The table below lists the minimum direct gap and ionisation energy of 11 films with (11-20) faces, all calculated with PBEsol+D3(BJ) in GPAW. Keep in mind that the geometries come from a PBEsol relaxation carried out beforehand.

| crystal | crystal structure | film | minimum direct gap (eV) | ionisation energy (eV) |
|---|---|---|---|---|
| Mg4AlSb(11-20) | R-3m | 4.7 Å | 0.594 | 3.8 |
| AgBiPI(11-20) | R3m | 8.1 Å | 1.042 | 4.9 |
| MgSiAs2(11-20) | P3m1 | 8.0 Å | 0.762 | 4.9 |
| AlInAs2(11-20) | R3m | 10.4 Å | 1.056 | 5.1 |
| Al2GaAsP2(11-20) | P3m1 | 5.9 Å | 0.389 | 5.4 |
| AlGaPN(11-20) | P3m1 | 5.2 Å | 1.253 | 5.4 |
| AlGaSbP(11-20) | P3m1 | 4.1 Å | 1.666 | 5.5 |
| GaInP2(11-20) | P3m1 | 6.0 Å | 1.343 | 5.5 |
| MgZn2SeS2(11-20) | P3m1 | 7.8 Å | 2.487 | 6.1 |
| MgCdTeS(11-20) | P3m1 | 4.3 Å | 2.883 | 6.1 |
| ZnS(11-20) | wurtzite | 3.8 Å | 3.147 | 6.3 |

Crystals with a higher ionisation energy mostly have a larger minimum direct gap as well, although this is a tendency rather than a strict rule. Al2GaAsP2(11-20) and AgBiPI(11-20) go against this. The ionisation energy is higher for Al2GaAsP2(11-20) (5.4 eV) than for AgBiPI(11-20) (4.9 eV), whereas the minimum direct gap of Al2GaAsP2(11-20), 0.389 eV, is smaller than that of AgBiPI(11-20), 1.042 eV. The 3 crystals that contain sulfur have a mean ionisation energy of 6.2 eV, the others one of 5.1 eV. The ionisation energy ranges from 3.8 eV for Mg4AlSb(11-20) to 6.3 eV for ZnS(11-20).